Indium vacancies in crystals that contain arsenic: maximum shift of a host atom, outward shift of the neighbours and defect formation energy

This table contains calculated maximum shift of a host atom, outward shift of the neighbours and defect formation energy for 9 indium vacancies in crystals that contain arsenic. Method: PBE. Program: GPAW 26.7.0.

<table>
<tr><th>crystal</th><th>crystal structure</th><th>defect</th><th>max. shift of a host atom (Å)</th><th>mean outward shift of neighbours (Å)</th><th>defect formation energy (eV)</th></tr>
<tr><td>AlIn3AsP3</td><td>Pm</td><td>In vacancy (site 1 of 3), cell of 31 atoms</td><td>0.288</td><td>-0.2</td><td>4.093</td></tr>
<tr><td>In2AsP</td><td>R3m</td><td>In vacancy (next to 1 As and 3 P), cell of 27 atoms</td><td>0.342</td><td>-0.2</td><td>3.962</td></tr>
<tr><td>Al3In3As5P</td><td>P3m1</td><td>In vacancy (site 1 of 3), cell of 35 atoms</td><td>0.183</td><td>-0.1</td><td>3.904</td></tr>
<tr><td>In4As3P</td><td>R3m</td><td>In vacancy (site 4 of 4), cell of 31 atoms</td><td>0.247</td><td>-0.2</td><td>3.337</td></tr>
<tr><td>In6As5P</td><td>P3m1</td><td>In vacancy (site 1 of 6), cell of 35 atoms</td><td>0.403</td><td>-0.3</td><td>3.235</td></tr>
<tr><td>Al3InAs4</td><td>Amm2</td><td>In vacancy, cell of 31 atoms</td><td>0.428</td><td>-0.3</td><td>3.159</td></tr>
<tr><td>AlInAs2</td><td>R3m</td><td>In vacancy, cell of 27 atoms</td><td>0.460</td><td>-0.3</td><td>3.074</td></tr>
<tr><td>Ga5In2As7</td><td>Cm</td><td>In vacancy (site 2 of 2), cell of 27 atoms</td><td>0.401</td><td>-0.3</td><td>3.001</td></tr>
<tr><td>In6Sb2As3P</td><td>P3m1</td><td>In vacancy (site 5 of 6), cell of 35 atoms</td><td>0.695</td><td>-0.3</td><td>2.860</td></tr>
</table>

Crystals with a larger outward shift of the neighbours tend to have a higher defect formation energy. The tendency does not hold in every case. Compare the In vacancy in Al3In3As5P and the In vacancy in AlIn3AsP3: the former has the larger outward shift of the neighbours (-0.1 Å against -0.2 Å), but its defect formation energy is lower (3.904 eV against 4.093 eV).